### Substitution energy, change in volume per atom and distance to the site's neighbours in a set of point defects in crystals that contain tin

For 8 point defects in crystals that contain tin, the substitution energy, change in volume per atom and distance to the site's neighbours given below were calculated with PBEsol using the unnamed plane-wave code.

| crystal | crystal structure | defect | substitution energy (eV) | change in volume (%) | mean distance to neighbours (Å) |
|---|---|---|---|---|---|
| Si3Ge4Sn | I2_12_12_1 | Ga-doped, cell of 32 atoms | 0.04 | 0.497 | 2.441 |
| FeCu2SnS4 | Fmm2 | Ga-doped, cell of 32 atoms | −0.82 | −1.578 | 2.311 |
| Ag2HgSnSe2S2 | C2 | Te-doped, cell of 32 atoms | 0.29 | 1.087 | 2.756 |
| Ge7Sn | R3m | Sb-doped, cell of 32 atoms | 0.62 | 2.171 | 2.667 |
| CoCuSn4 | P4/mmm | Fe-doped, cell of 24 atoms | 0.13 | −1.822 | 2.649 |
| Cu2ZnSnSe4 | I-4 | B-doped, cell of 32 atoms | 1.26 | −4.799 | 2.118 |
| Zn2Sn2SbAs3 | C2 | Cd-doped, cell of 32 atoms | 0.28 | 1.405 | 2.640 |
| Si2Ge7Sn | R3m | As-doped, cell of 30 atoms | 0.56 | 0.594 | 2.516 |

The change in volume per atom does not follow the substitution energy in any clear way here.

All defects here carry no charge. Their energies assume that atoms are exchanged with the pure elements.